Crystals that contain gallium and their minimum direct gap and effective hole mass

Here are 16 crystals that contain gallium. The columns show minimum direct gap and effective hole mass. These are calculated values. The method is optB88-vdW, and the program is SIESTA. These calculations used fixed structures. They had been relaxed earlier with PBEsol. The mean atomic mass comes straight from the chemical formula. It is not part of the calculations.

```
crystal        structure  minimum direct gap (eV)  hole mass (mₑ)  mean atomic mass (u)
Al2GaN3             P3m1                      3.1             0.7                 27.62
AlGaIn2O6             R3                      2.3             1.7                 42.23
AlGaIn2O6          P-6m2                      2.1             1.8                 42.23
AlGa3In2N6          P31m                      1.4             0.4                 45.82
Al3GaIn2P6         P-4m2                      1.7             0.3                 47.18
Y3Ga2InN6           P3m1                      1.0             0.7                 50.42
AlGaAsP               Pm                      1.5             0.2                 50.65
Al3Ga3As4P2         P3m1                      1.1             0.2                 54.31
AlGa2In2P5          Imm2                      1.3             0.2                 55.09
Sr6GaN5         P6_3/mcm                      0.5             2.1                 55.46
Ba4AlGa3Si4H4       P3m1                      1.1             0.5                 56.37
Sr6GaP5         P6_3/mcm                      1.2             1.0                 62.53
AlGa4As4P            R3m                      0.9             0.1                 63.65
Ga3As2P             P3m1                      0.8             0.1                 65.00
Ga4As3P              R3m                      0.7             0.1                 66.83
Sr6GaAs5        P6_3/mcm                      1.1             0.9                 80.84
```

Al2GaN3 has the largest minimum direct gap in the table, at 3.1 eV. Sr6GaN5 has the smallest, at 0.5 eV. The minimum direct gap and the mean atomic mass tend to move in opposite directions. A larger minimum direct gap usually comes with a lower mean atomic mass.

Not every pair fits. Sr6GaAs5 has the larger minimum direct gap, 1.1 eV compared with 0.5 eV for Sr6GaN5. Its mean atomic mass, 80.84 u, is higher than the 55.46 u of Sr6GaN5. The same kind of exception appears with Sr6GaP5 and Y3Ga2InN6. Sr6GaP5 has the larger minimum direct gap of the two. It has 1.2 eV, and Y3Ga2InN6 has 1.0 eV. The mean atomic mass of Sr6GaP5 is nonetheless higher. Sr6GaP5 has 62.53 u, and Y3Ga2InN6 has 50.42 u. Split the table into two groups. The 10 crystals that contain aluminium have a mean minimum direct gap of 1.6 eV. The rest average 0.9 eV.